### Crystals of two elements: formation energy, density and volume per atom

The following table contains calculated values of the formation energy, density and volume per atom for 11 crystals of two elements. The calculations were carried out in GPAW 26.7.0 with LDA.

```
crystal              formation energy (eV/atom)  density (g/cm³)  volume per atom (Å³)
Sn3C (P-3m1)                               0.72            6.714                 22.76
Ag3Pd (Cmmm)                              -0.04           11.539                 15.47
AlSb (Pa-3)                               -0.07            4.801                 25.72
CaZn5 (P6/mmm)                            -0.25            6.399                 15.87
SiC (P6_3mc)                              -0.26            3.269                 10.18
Nb3Pt (Pm-3n)                             -0.42           11.937                 16.48
CaBi3 (Cu3Au type)                        -0.44            9.637                 28.73
InSe (I4/mmm)                             -0.47            6.859                 23.46
TaSi2 (I4/mmm)                            -0.48            9.252                 14.19
AlP (P4_2/mnm)                            -0.54            2.287                 21.04
ScNi2 (cubic Laves)                       -0.58            7.076                 12.70
```

Of the crystals listed, Sn3C has the highest formation energy, at 0.72 eV/atom, and ScNi2 the lowest, at -0.58 eV/atom. No consistent connection is found between the formation energy and the volume per atom of the crystals listed.